Calculations with PBE in VASP provided the density of states near the Fermi level and lattice parameter c of the 16 crystals of space group P2_1/m that contain nickel collected in the following table.

```
crystal   DOS within 0.2 eV of the Fermi level (states/eV per atom)   c (Å)
CoNiCuSn                                                      0.973  5.3499
Ni2TeO                                                        0.763  6.2922
TiNi                                                          0.745  4.9150
Zr2NiP                                                        0.744  7.4774
ZrHfNiP                                                       0.732  7.4407
Zr2NiPt                                                       0.631  6.7517
CoNiB2                                                        0.505  5.4322
In2NiPd                                                       0.466  5.9078
Al2Ni                                                         0.462  6.5762
NiMoSiGe                                                      0.447  6.0564
NiPtGe2                                                       0.380  6.1081
NiPdSiGe                                                      0.362  6.1240
NiPdSn2                                                       0.352  6.3745
Al2NiPd                                                       0.329  5.5249
ZnAl2Ni                                                       0.319  6.3026
NiIrSiGe                                                      0.296  6.0859
```

The lattice parameter c does not follow the density of states near the Fermi level in any recognizable way across the crystals listed. Of all the entries, CoNiCuSn shows the highest density of states near the Fermi level (0.973 states/eV per atom), while NiIrSiGe shows the lowest density of states near the Fermi level (0.296 states/eV per atom).